For 8 crystals of space group Immm, the formation energies were calculated with PBEsol using GPAW 26.7.0, and the results are collected in the table below. Of the quantities tabulated, only the mean atomic mass is obtained from the formula rather than calculated.

```
crystal     mean atomic mass (u)  formation energy (eV/atom)
Ti2Nb3CN4                     44                      −1.348
TaFe2B4                       48                      −0.567
Zr2HfTi2N5                    53                      −1.881
CoPt2Si6                      69                      −0.531
Hf2InN3                       86                      −1.021
Zn3Tl                        100                       0.230
TaMo3                        117                      −0.122
Pd3Ir2                       141                       0.154
```

Taken as a whole, the table suggests that a higher formation energy usually accompanies a higher mean atomic mass. One departure from the trend involves Zr2HfTi2N5 and Ti2Nb3CN4. The mean atomic mass is 53 u for Zr2HfTi2N5 and 44 u for Ti2Nb3CN4, whereas the formation energy is −1.881 eV/atom and −1.348 eV/atom respectively, so the formation energy of Zr2HfTi2N5 is lower despite its higher mean atomic mass. At 0.230 eV/atom, the formation energy of Zn3Tl exceeds that of every other entry, and at −1.881 eV/atom, the formation energy of Zr2HfTi2N5 is below all the rest. The 3 crystals that contain nitrogen have a mean formation energy of −1.417 eV/atom, against −0.167 eV/atom for the rest.